### Values of volume per atom and density for crystals that contain molybdenum

With PET-OMat-S+D3(BJ) in UPET 0.3.1, the volume per atom and density were calculated for 10 crystals that contain molybdenum, and the table collects the results. Only the mean atomic mass is taken directly from the formula.

| crystal | structure | volume per atom (Å³) | density (g/cm³) | mean atomic mass (u) |
|---|---|---|---|---|
| WMo3Se5S3 | P3m1 | 18.9 | 7.04 | 80.2 |
| W2Mo2Se5S3 | Cm | 18.9 | 7.67 | 87.6 |
| W3MoSe4S4 | Pmm2 | 18.7 | 8.08 | 91.0 |
| MoTeS | Cm | 21.2 | 6.68 | 85.2 |
| Mo2Se3S | P3m1 | 19.1 | 6.67 | 76.8 |
| WMo3Se2S6 | Pm | 18.1 | 6.29 | 68.5 |
| WMoSeS3 | Pm | 18.1 | 6.94 | 75.8 |
| MoSeS | P-6m2 | 18.5 | 6.18 | 69.0 |
| W2Mo2SeS7 | P3m1 | 17.8 | 6.70 | 71.9 |
| Mo2TeSe3 | P-3m1 | 20.9 | 7.38 | 92.7 |

Of the crystals listed, MoTeS has the largest volume per atom, at 21.2 Å³, and W2Mo2SeS7 the smallest volume per atom, at 17.8 Å³. On the whole, the volume per atom rises with the mean atomic mass, though not in every case.

An exception is W3MoSe4S4: its mean atomic mass is higher than that of Mo2Se3S (91.0 u against 76.8 u), yet its volume per atom is smaller (18.7 Å³ against 19.1 Å³). A mean volume per atom of 18.4 Å³ holds for the 6 crystals that contain tungsten, and one of 19.9 Å³ for the others.